Crystals of space group R3c that contain oxygen and their computed lattice parameter a, band gap and net spin moment per atom

Here we have 6 crystals of space group R3c that contain oxygen. Their lattice parameter a, band gap and net spin moment per atom were computed with LDA, using VASP. The mean atomic mass simply comes from the formula and is not an output of the calculations.

```
crystal   a (Å)  band gap (eV)  net moment per atom (μB)  mean atomic mass (u)
ScTiO3   5.1478           0.00                       0.0                 28.16
TiGaO3   5.0477           0.00                       0.2                 33.12
TiAlO3   4.9222           0.00                       0.2                 24.57
TiVO3    4.8835           0.00                       0.2                 29.36
TiFeO3   4.9811           0.00                       0.8                 30.34
GdGaO3   5.4045           2.93                       1.4                 54.99
```

The band gap and the lattice parameter a tend to go up together: where the band gap is larger, the lattice parameter a is mostly larger as well. Of all entries, GdGaO3 has the largest lattice parameter a, at 5.4045 Å, and TiVO3 the smallest, at 4.8835 Å.

With LDA, calculated band gaps usually come out below the measured ones.